Table of band gap, effective hole mass and effective electron mass for crystals that contain lutetium

For this part of the report, 10 crystals that contain lutetium were calculated with PBEsol in VASP 6.6.1, and their band gap, effective hole mass and effective electron mass are given in the table. All crystals had first been relaxed with PBE, and these structures were then used for the calculations.

| crystal | structure | band gap (eV) | hole mass (mₑ) | electron mass (mₑ) |
|---|---|---|---|---|
| Lu2ScInN4 | R3m | 0.8 | 0.4 | 0.4 |
| LuYSe2F2 | R-3m | 1.8 | 0.4 | 0.5 |
| Lu4ZrSe4O4 | C2/m | 0.6 | 0.4 | 0.3 |
| Lu4HfSe4O4 | C2/m | 0.8 | 0.4 | 0.3 |
| Lu4Ti3O12 | R-3 | 2.6 | 0.9 | 1.4 |
| LuAl3O6 | R3 | 4.7 | 2.4 | 0.4 |
| Lu2Si2O7 | C2/m | 4.6 | 2.6 | 0.4 |
| Lu3ScAl2Ga2O12 | R3 | 4.1 | 2.9 | 0.4 |
| LuSc3Al2Ga2O12 | R3 | 4.3 | 2.9 | 0.5 |
| LuVO4 | I4_1/amd | 2.8 | 5.8 | 1.1 |

LuAl3O6 had the largest band gap of all the crystals, 4.7 eV, whereas the band gap of Lu4ZrSe4O4 was the smallest, 0.6 eV. Crystals with a larger effective hole mass tended to have a larger band gap as well.

The trend was broken by LuVO4 and LuAl3O6: although the effective hole mass of LuVO4 (5.8 mₑ) was larger than that of LuAl3O6 (2.4 mₑ), its band gap (2.8 eV) was smaller than that of LuAl3O6 (4.7 eV). For the 3 crystals that contain aluminium, the mean band gap came to 4.4 eV, compared with 2.0 eV for all the others.